# Band gap and bulk modulus of crystals that contain arsenic

The table below lists band gap and bulk modulus for 9 crystals that contain arsenic. All values are calculated, using HSE06 in the unnamed code.

| crystal | structure | band gap (eV) | bulk modulus (GPa) |
|---|---|---|---|
| MoAs | NiAs type | 0.0 | 209 |
| Ti3AsO2 | P-3m1 | 0.0 | 195 |
| Fe3As | P6_3/mmc | 0.0 | 130 |
| SrRhAs | P6_3/mmc | 0.0 | 80 |
| SrTaNiAs2 | I-4m2 | 0.0 | 77 |
| Al5InAs6 | C222 | 2.1 | 73 |
| SrTiNiAs2 | I-4m2 | 0.5 | 71 |
| ZnSiSbAs | I2_12_12_1 | 1.1 | 64 |
| MgSiSbAs | I2_12_12_1 | 1.3 | 55 |

Crystals with a larger band gap mostly have a lower bulk modulus. It's a tendency, not a rule. It doesn't hold for every pair. Al5InAs6 has a band gap of 2.1 eV and ZnSiSbAs one of 1.1 eV. Still, the bulk modulus of Al5InAs6 (73 GPa) is higher than that of ZnSiSbAs (64 GPa). MoAs has the highest bulk modulus, at 209 GPa. MgSiSbAs has the lowest, at 55 GPa.